# Crystals of space group P-3m1: maximum atomic spin moments

We calculated the maximum atomic spin moments of 9 crystals of space group P-3m1 with r2SCAN. The calculations were run in VASP 6.6.1. The results are in the table. The relaxation of the structures was done beforehand, with PBEsol. The mean atomic mass follows from the formula alone. It is not a result of the calculations.

```
crystal,max. spin moment of an atom (μB),mean atomic mass (u)
Sc5NiN6,0.80,30.63
CoRu2,1.79,87.02
CoIr2Ru3,1.90,124.43
ErAl2Ge2,2.48,73.30
MnFe3Co2,2.77,56.72
MnAlIn2O6,3.71,40.76
LuScMn2O6,3.72,42.58
YbMn2Sb2,4.07,105.29
Gd2O3,6.75,72.50
```

The largest maximum atomic spin moment belongs to Gd2O3, with 6.75 μB. The smallest maximum atomic spin moment belongs to Sc5NiN6, with 0.80 μB. There is no clear trend between mean atomic mass and maximum atomic spin moment in this set of crystals. A similar mean atomic mass does not mean a similar maximum atomic spin moment. ErAl2Ge2 and Gd2O3 have 73.30 u and 72.50 u for mean atomic mass. For maximum atomic spin moment they have 2.48 μB and 6.75 μB.